Computed density, elastic constant C12 and elastic constant C11 for a set of crystals that contain silver

For 14 crystals that contain silver I computed the density, elastic constant C12 and elastic constant C11 with MACE-MPA-0 in MACE 0.3.16. The table gives the results. The mean atomic mass is not a calculated result but follows from the formula.

```
crystal,structure,density (g/cm³),C12 (GPa),C11 (GPa),mean atomic mass (u)
LiAgTe,half-Heusler,5.5,30.56,48,80.80
Zn8AgAu7,Pm-3m,12.9,112.81,117,125.61
Sr2AgIO6,Fm-3m,5.7,61.93,151,50.60
Co2Cu3AgSn2,R3m,9.2,126.06,102,81.72
Cd2AgAu,Heusler,11.4,78.16,74,132.41
TiAg3,Cu3Au type,8.6,79.87,95,92.87
AgHg4Pd4,I4/mmm,13.4,69.61,116,148.43
LiAgO,R3m,5.8,40.30,87,43.60
ScAgS2,I-42d,3.6,46.03,52,54.24
LiAgIBr,R3m,5.0,14.80,27,80.40
VAg3,Cu3Au type,8.8,66.93,86,93.64
LiTi4CuAg2,P4mm,5.9,32.14,148,59.71
Y4CdAgHg2,R-3m,7.9,44.24,102,122.14
Co3Ag,I4/mmm,9.3,159.54,197,71.17
```

The density and the elastic constant C12 tend to go together: a higher density mostly comes with a higher elastic constant C12. An exception to this tendency: AgHg4Pd4 has a density of 13.4 g/cm³, above the 9.2 g/cm³ of Co2Cu3AgSn2, but its elastic constant C12 (69.61 GPa) is lower than that of Co2Cu3AgSn2 (126.06 GPa). Split by whether they contain lithium, the crystals give mean elastic constants C12 of 29.45 GPa (the 4 that do) and 84.52 GPa (the rest).